# Calculated phonon-limited resistivity at 300 K and density of crystals that contain copper

We begin with a table of 13 crystals that contain copper and their phonon-limited resistivity at 300 K and density. The values come from calculations with PBEsol, carried out in the unnamed plane-wave code. The mean atomic mass in the table is not a result of the calculations. It follows directly from the formula.

| crystal | structure | mean atomic mass (u) | resistivity from phonons at 300 K (μΩ cm) | density (g/cm³) |
|---|---|---|---|---|
| Cu7Ge | Fm-3m | 65 | 5.85 | 9.1 |
| Cu2Ag | I4/mmm | 78 | 2.41 | 9.9 |
| ScCu2 | I4/mmm | 57 | 11.99 | 6.6 |
| CuW3 | Cu3Au type | 154 | 11.74 | 17.5 |
| TaAl2Cu | P4/mmm | 75 | 7.69 | 8.5 |
| InCu2 | cubic Laves | 81 | 7.13 | 9.3 |
| CuSn2 | fluorite | 100 | 7.00 | 7.7 |
| Cu2Ge | P-62m | 67 | 14.90 | 8.5 |
| Al4CuIr | I422 | 61 | 17.64 | 6.7 |
| Al7Cu | Fm-3m | 32 | 6.62 | 3.4 |
| InCu6Sn | Fm-3m | 77 | 5.77 | 9.3 |
| CoCu2Mo | P4mm | 70 | 20.71 | 9.7 |
| MgCu2 | cubic Laves | 50 | 4.59 | 6.0 |

For these crystals the phonon-limited resistivity at 300 K does not follow the mean atomic mass in any clear way. The phonon-limited resistivity at 300 K of CoCu2Mo, 20.71 μΩ cm, is the highest in the table, while that of Cu2Ag, 2.41 μΩ cm, is the lowest.